Point defects in crystals that contain oxygen and their calculated maximum atomic spin moment and maximum gap near the Fermi level

For 8 point defects in crystals that contain oxygen, the maximum atomic spin moment and maximum gap near the Fermi level were calculated with r2SCAN, using VASP 6.6.1, and the results are collected in the table.

```
crystal	crystal structure	defect	max. spin moment of an atom (μB)	max. gap near the Fermi level (eV)
Ba2MnMoO6	Fm-3m	Ba vacancy, cell of 29 atoms	4.2	0.706
MgMoO4	P2/c	12.5% P	0.8	0.951
V2O5	Pmmn	Ge-doped, cell of 28 atoms	0.7	1.486
SrO	rock salt	As-doped, cell of 32 atoms	0.3	2.421
Ba2NbGaO6	P4/mmm	Nb vacancy, cell of 39 atoms	0.5	2.545
ThO2	Pnma	Th vacancy, cell of 23 atoms	0.7	3.168
LiNbO3	R3c	Al-doped, cell of 40 atoms	0.4	3.507
YTaO4	C2/c	Ba-doped, cell of 24 atoms	0.4	3.619
```

Crystals with a larger maximum gap near the Fermi level tend to have a smaller maximum atomic spin moment. Compare the Th vacancy in ThO2 with As-doped SrO: although the Th vacancy in ThO2 has the larger maximum gap near the Fermi level, 3.168 eV as opposed to 2.421 eV, its maximum atomic spin moment (0.7 μB) is larger than that of As-doped SrO (0.3 μB). The largest maximum atomic spin moment in this set belongs to the Ba vacancy in Ba2MnMoO6 (4.2 μB) and the smallest to As-doped SrO (0.3 μB).